## Calculated band gap and formation energy of crystals of space group P-1

This brief covers 9 crystals of space group P-1. Their band gap and formation energy, as listed in the table, were calculated with r2SCAN in GPAW. The values of mean atomic mass derive from the composition, not from the calculations.

| crystal | band gap (eV) | formation energy (eV/atom) | mean atomic mass (u) |
|---|---|---|---|
| CuWS4 | 0.0 | -0.3778 | 63 |
| TiWMoSnS8 | 0.0 | -0.7970 | 59 |
| ZrTiSi4 | 0.0 | -0.5706 | 42 |
| AlCu | 0.0 | -0.2377 | 45 |
| CuWSe4 | 0.0 | -0.1604 | 94 |
| Zr7As4O8 | 0.5 | -2.5310 | 56 |
| AlCuPt2F12 | 0.8 | -2.0679 | 44 |
| HfSiGePbO8 | 1.8 | -2.1928 | 51 |
| SiGeS4O12 | 4.6 | -1.4402 | 23 |

- The highest formation energy in the table belongs to CuWSe4 (-0.1604 eV/atom). The lowest belongs to Zr7As4O8 (-2.5310 eV/atom).
- The table shows band gap and formation energy moving in opposite directions: where the band gap is larger, the formation energy is mostly lower.
- The tendency does not hold for SiGeS4O12 and Zr7As4O8. Although SiGeS4O12 has a larger band gap (4.6 eV, against 0.5 eV for Zr7As4O8), its formation energy of -1.4402 eV/atom is higher than the -2.5310 eV/atom of Zr7As4O8.
- Of the crystals listed, 3 contain oxygen. Their mean formation energy is -2.0547 eV/atom, while that of the others is -0.7019 eV/atom.